### Results for films with (100) faces that contain nitrogen: surface energy and work function

For this sheet I ran PBE calculations in Quantum ESPRESSO on 7 films with (100) faces that contain nitrogen. The table gives the resulting surface energy and work function.

| crystal | crystal structure | film | surface energy (J/m²) | work function (eV) |
|---|---|---|---|---|
| Zr5HfN6(100) | C2/m | 6.9 Å | 1.4 | 2.163 |
| LaNiBN(100) | P4/nmm | 5.6 Å | 1.5 | 2.940 |
| YScInN3(100) | Imm2 | 8.4 Å | 2.1 | 3.799 |
| TiTaN(100) | Cmmm | 10.5 Å | 2.3 | 3.489 |
| TaWN2(100) | Imm2 | 7.3 Å | 2.3 | 4.560 |
| HfTiN2(100) | P4/nmm | 7.8 Å | 2.6 | 3.534 |
| TaMoN(100) | P4/nmm | 4.6 Å | 3.1 | 4.106 |

In most cases, the crystal with the higher surface energy also has the larger work function. The tendency does not hold for TiTaN(100) and YScInN3(100): although the surface energy of TiTaN(100) (2.3 J/m²) is higher than that of YScInN3(100) (2.1 J/m²), the work function of TiTaN(100) (3.489 eV) is smaller than that of YScInN3(100) (3.799 eV). The surface energy is highest for TaMoN(100), with 3.1 J/m², and lowest for Zr5HfN6(100), with 1.4 J/m².